Crystals of space group P-3m1: net spin moment per atom and density of states near the Fermi level

This table holds net spin moment per atom and density of states near the Fermi level for 10 crystals of space group P-3m1. The calculations used r2SCAN as implemented in VASP.

| crystal | net moment per atom (μB) | DOS within 0.2 eV of the Fermi level (states/eV per atom) |
|---|---|---|
| Co2NiRu3 | 0.9 | 1.0 |
| Cr3NiAs4 | 1.3 | 0.4 |
| Cr3NiBi4 | 1.4 | 0.4 |
| FePdTe2 | 0.7 | 0.6 |
| Ti2CrN3 | 0.4 | 0.4 |
| CoRh | 1.1 | 1.0 |
| Nb2CrCN2 | 0.5 | 0.3 |
| TaCrN2 | 0.7 | 0.3 |
| NiPd | 0.5 | 1.5 |
| Cr3NiSb4 | 1.3 | 0.3 |

The largest net spin moment per atom is found for Cr3NiBi4 (1.4 μB), the smallest net spin moment per atom for Ti2CrN3 (0.4 μB). We see no clear link between the density of states near the Fermi level and the net spin moment per atom here. For the 3 crystals that contain nitrogen, the net spin moment per atom averages 0.5 μB. The remaining crystals average 1.0 μB.